### Results for copper interstitials: maximum shift of a host atom and defect formation energy

The maximum shift of a host atom and defect formation energy of 13 copper interstitials were obtained from SevenNet-l3i5 calculations performed with SevenNet and are collected in the table.

```
crystal     crystal structure                                                                    defect  max. shift of a host atom (Å)  defect formation energy (eV)
ZrHfO4                     Pc                                         Cu interstitial, cell of 25 atoms                           0.22                          3.61
GaCuHg2Te4                I-4                                         Cu interstitial, cell of 33 atoms                           0.42                          0.69
GaInCu2O4               P-3m1                                         Cu interstitial, cell of 33 atoms                           0.37                          2.07
Ge7C                    P-43m                                         Cu interstitial, cell of 33 atoms                           0.19                          0.38
PtS                  P4_2/mmc  Cu interstitial, −1% biaxial strain in the (001) plane, cell of 33 atoms                           0.22                          0.64
Si7Ge3                    R3m                                         Cu interstitial, cell of 31 atoms                           0.06                          1.11
PbS                 rock salt                                         Cu interstitial, cell of 33 atoms                           0.28                          0.82
AlCuSe2                 I-42d                                         Cu interstitial, cell of 33 atoms                           0.21                          1.35
SiO2                 P4_12_12                                         Cu interstitial, cell of 25 atoms                           0.04                          3.61
Si                    diamond                                         Cu interstitial, cell of 33 atoms                           0.02                          1.19
SiGe5N8                   I-4                                         Cu interstitial, cell of 29 atoms                           0.43                          4.14
In7SbAs6                I-4m2                                         Cu interstitial, cell of 29 atoms                           0.20                          1.02
HfC               zinc blende                                         Cu interstitial, cell of 33 atoms                           0.10                         -0.30
```

The defect formation energy ranges from -0.30 eV for the Cu interstitial in HfC to 4.14 eV for the Cu interstitial in SiGe5N8. No clear relation between the maximum shift of a host atom and the defect formation energy is apparent in this table. Only neutral defects are treated here, and the pure elements serve as the reservoir for exchanged atoms in the energies.